Minimum direct gap, mean nearest-neighbour distance, electron affinity and ionisation energy of films with (110) faces

Table entries give the minimum direct gap, mean nearest-neighbour distance, electron affinity and ionisation energy for 15 films with (110) faces. These values come from r2SCAN calculations carried out in GPAW 26.7.0.

```
crystal        crystal structure                    film  minimum direct gap (eV)  mean nearest-neighbour distance (Å)  electron affinity (eV)  ionisation energy (eV)
CaSe(110)              rock salt                   6.2 Å                      1.6                                 2.92                    2.56                   4.163
Al7As5N2(110)                  –  14 Å, N at the surface                      0.3                                 2.23                    4.43                   4.738
AlSb(110)            zinc blende                   8.8 Å                      1.6                                 2.65                    4.03                   5.132
InAs(110)            zinc blende                   8.6 Å                      1.2                                 2.62                    3.98                   5.143
GaAs(110)            zinc blende                  16.1 Å                      1.3                                 2.45                    3.96                   5.178
CuBr(110)            zinc blende                  10.1 Å                      1.4                                 2.41                    3.88                   5.230
BeSiAs2(110)               I-42d                  15.1 Å                      1.3                                 2.27                    4.75                   5.401
Li2S(110)           antifluorite                   6.0 Å                      3.8                                 2.41                    1.91                   5.551
HgSe(110)            zinc blende                   4.3 Å                      1.4                                 2.59                    4.16                   5.561
GaP(110)             zinc blende                  11.7 Å                      2.1                                 2.35                    4.14                   5.603
AlP(110)             zinc blende                   5.8 Å                      0.8                                 2.34                    5.05                   5.766
ZnS(110)             zinc blende                   9.5 Å                      3.0                                 2.28                    3.32                   6.278
BeS(110)             zinc blende                  15.5 Å                      3.8                                 2.08                    3.45                   6.742
BN(110)              zinc blende                   6.4 Å                      3.2                                 1.51                    3.95                   6.795
HfO2(110)               P4_2/mnm                   6.9 Å                      4.5                                 1.99                    3.30                   7.803
```

A larger mean nearest-neighbour distance usually goes together with a lower ionisation energy in this table. HgSe(110) and Al7As5N2(110) run against this tendency. HgSe(110) has the larger mean nearest-neighbour distance (2.59 Å against 2.23 Å), yet its ionisation energy is higher (5.561 eV against 4.738 eV). The mean nearest-neighbour distance ranges from 1.51 Å for BN(110) to 2.92 Å for CaSe(110).